**Values of lattice parameter a, elastic constant C44 and Young's modulus in crystals with the half-Heusler structure that contain silicon**

The lattice parameter a, elastic constant C44 and Young's modulus in this table rest on calculations with PET-OMat-S in UPET and cover 13 crystals with the half-Heusler structure that contain silicon.

```
crystal   a (Å)  C44 (GPa)  Young's modulus (GPa)
BaSrSi   7.8390          8                     31
NiCuSi   5.4304         15                     38
HfVSi    6.1124         19                     40
CoNiSi   5.3592         24                     56
CoPdSi   5.5048         39                    153
PdPtSi   5.7307         43                     99
CoPtSi   5.5121         45                    176
NbNiSi   5.6739         58                    156
CoSiGe   5.5141         59                    144
TiPdSi   5.8736         78                    161
HfPtSi   6.0926         84                    196
TiNiSi   5.5769         92                    223
RuMoSi   5.8053         97                    209
```

The table shows a tendency for the Young's modulus to be higher when the elastic constant C44 is higher. One exception involves CoSiGe and CoPtSi. The elastic constant C44 of CoSiGe (59 GPa) exceeds that of CoPtSi (45 GPa), while its Young's modulus (144 GPa) is lower than that of CoPtSi (176 GPa). The elastic constant C44 climbs steadily along CoNiSi 24 GPa, CoPdSi 39 GPa, CoPtSi 45 GPa, where a single element descends its group. RuMoSi shows the highest elastic constant C44 in the table, at 97 GPa, while BaSrSi shows the lowest elastic constant C44, at 8 GPa.